# Values of maximum zone-centre phonon frequency without LO shift, lattice parameter a and minimum direct gap for crystals of space group P6_3mc that contain sulfur

Calculations with PBE+D3(BJ) in VASP 6.6.1 gave maximum zone-centre phonon frequency without LO shift, lattice parameter a and minimum direct gap for 9 crystals of space group P6_3mc that contain sulfur. The table collects the results. Mean atomic masses come from the chemical formula alone.

```
crystal  max. phonon at Γ, no LO shift (cm⁻¹)  a (Å)  minimum direct gap (eV)  mean atomic mass (u)
Al2SeS                                  478.8   3.64                      2.4                    41
HfS2                                    333.2   3.60                      1.9                    81
WSeS                                    416.2   3.22                      1.7                    98
MoSeS                                   437.4   3.21                      1.6                    69
SnS2                                    352.0   3.67                      1.4                    61
GaInS2                                  323.5   3.72                      1.0                    62
PtS2                                    338.3   3.55                      1.0                    86
SnSeS                                   316.3   3.72                      0.9                    77
In2SeS                                  270.0   3.95                      0.6                    85
```

In most pairs of crystals, the one with the larger lattice parameter a has the lower maximum zone-centre phonon frequency without LO shift. One exception is Al2SeS. Its lattice parameter a of 3.64 Å exceeds the 3.22 Å of WSeS. Its maximum zone-centre phonon frequency without LO shift, 478.8 cm⁻¹, is nevertheless higher than the 416.2 cm⁻¹ of WSeS. The lattice parameter a ranges from 3.21 Å for MoSeS to 3.95 Å for In2SeS.